We used UPET 0.3.1 with PET-OMat-S to calculate the distance to the site's neighbours and change in volume per atom of 13 point defects in crystals that contain molybdenum, and the table summarizes what came out.

```
crystal     crystal structure                      defect  mean distance to neighbours (Å)  change in volume (%)
Mo2C                    P-31m  Mn-doped, cell of 27 atoms                             2.03                 −0.88
TiMoN2                    P-6                    16.7% Nb                             2.16                  0.97
WMo7N8                  P-6m2                     3.12% B                             2.20                  0.32
MoBi6O12                  R-3  Ge-doped, cell of 57 atoms                             2.46                  0.44
MoP2                 P6_3/mmc  Nb-doped, cell of 24 atoms                             2.47                  0.63
NbCrMo2N4               P-6m2  Fe-doped, cell of 32 atoms                             2.15                  1.11
Re3MoTe4S4                R3m  Br-doped, cell of 24 atoms                             2.55                  0.32
Nb2AlMo2C3           P6_3/mmc                     16.7% P                             2.57                  4.25
NbW2Mo2C5                P3m1  Ti-doped, cell of 40 atoms                             2.23                 −0.08
Mo6SbS8                   R-3                    6.25% Cl                             2.58                  3.16
InMo3Te3               P6_3/m                    8.33% Se                             2.67                 −0.95
K2RuMoO6               P4/mmm  Ga-doped, cell of 40 atoms                             2.04                  0.39
Zr2WMoO10                  Cm                       10% N                             1.85                  2.16
```

Across this set, knowing the change in volume per atom of a crystal says little about its distance to the site's neighbours. Across the table, the change in volume per atom ranges from −0.95 % for InMo3Te3 with 8.33% Se to 4.25 % for Nb2AlMo2C3 with 16.7% P.